For 7 crystals that contain scandium, maximum zone-centre phonon frequency without LO shift, elastic constant C33 and transverse speed of sound were calculated with PET-MAD-S 1.6 using UPET. The results are listed below.

| crystal | structure | max. phonon at Γ, no LO shift (cm⁻¹) | C33 (GPa) | transverse speed of sound (km/s) |
|---|---|---|---|---|
| Sc3Al3Ga2N8 | P3m1 | 789 | 277.6 | 4.258 |
| Sc5AlN6 | P31m | 659 | 276.8 | 4.425 |
| Y2Sc5AlN8 | P4/mmm | 645 | 402.6 | 5.526 |
| ScTiN2 | R-3m | 621 | 445.5 | 5.926 |
| YSc4N5 | I4/m | 567 | 375.3 | 5.680 |
| Sc4InN5 | I4/m | 548 | 353.1 | 5.188 |
| ScAg3Bi2Se6 | P-3m1 | 242 | 76.5 | 1.636 |

The highest transverse speed of sound in the table belongs to ScTiN2 at 5.926 km/s, the lowest to ScAg3Bi2Se6 at 1.636 km/s. The table shows a tendency for elastic constant C33 to be higher where transverse speed of sound is higher. Sc5AlN6 and Sc3Al3Ga2N8 do not fit this pattern. Transverse speed of sound is higher for Sc5AlN6 (4.425 km/s against 4.258 km/s), while its elastic constant C33 is lower (276.8 GPa against 277.6 GPa).